In this table you will find 6 crystals of space group Cmcm. I computed their bulk modulus, volume per atom, formation energy and density with HSE06, running the unnamed code.

\begin{tabular}{lrrrr}
\hline
crystal & bulk modulus (GPa) & volume per atom (Å³) & formation energy (eV/atom) & density (g/cm³) \\
\hline
NiB & 280.9 & 7.83 & -0.24 & 7.369 \\
Al2Ru & 182.7 & 13.65 & -0.79 & 6.286 \\
Ti3Ru & 160.5 & 15.55 & -0.45 & 6.534 \\
ZrSn2 & 92.3 & 22.83 & -0.45 & 7.967 \\
BaAsF & 46.3 & 24.30 & -2.46 & 5.268 \\
ZrPb2 & 79.8 & 25.07 & -0.14 & 11.165 \\
\hline
\end{tabular}

- Where the formation energy is higher, the density is mostly higher as well.
- I would point to NiB and ZrSn2 as a case that goes against this. Although NiB has the higher formation energy (-0.24 eV/atom, compared with -0.45 eV/atom), its density (7.369 g/cm³) is lower than that of ZrSn2 (7.967 g/cm³).
- If we sort the table by formation energy, BaAsF comes at one end with -2.46 eV/atom and ZrPb2 at the other with -0.14 eV/atom.